Poisson's ratio, minimum direct gap and shear modulus for a set of crystals that contain oxygen

The table below lists the Poisson's ratio, minimum direct gap and shear modulus of 7 crystals that contain oxygen. All values were calculated with AM05 in VASP 6.6.1.

```
crystal           structure  Poisson's ratio  minimum direct gap (eV)  shear modulus (GPa)
SiO2                 P3_221           0.0094                    6.131                42.07
Sr2SiO4              I4/mmm           0.2424                    4.636                82.76
NaHO                   Cmcm           0.2101                    3.000                16.25
K2O            antifluorite           0.3008                    2.426                13.10
Rb2O           antifluorite           0.3387                    2.186                 8.75
BaTiO3     cubic perovskite           0.2310                    1.815               114.12
GaInCu2O4             P-3m1           0.3602                    1.013                43.69
```

The table shows a tendency for the minimum direct gap to decrease as the Poisson's ratio increases. K2O and BaTiO3 run against this tendency. K2O has the higher Poisson's ratio (0.3008 against 0.2310), yet its minimum direct gap is larger (2.426 eV against 1.815 eV). The minimum direct gap ranges from 1.013 eV for GaInCu2O4 to 6.131 eV for SiO2.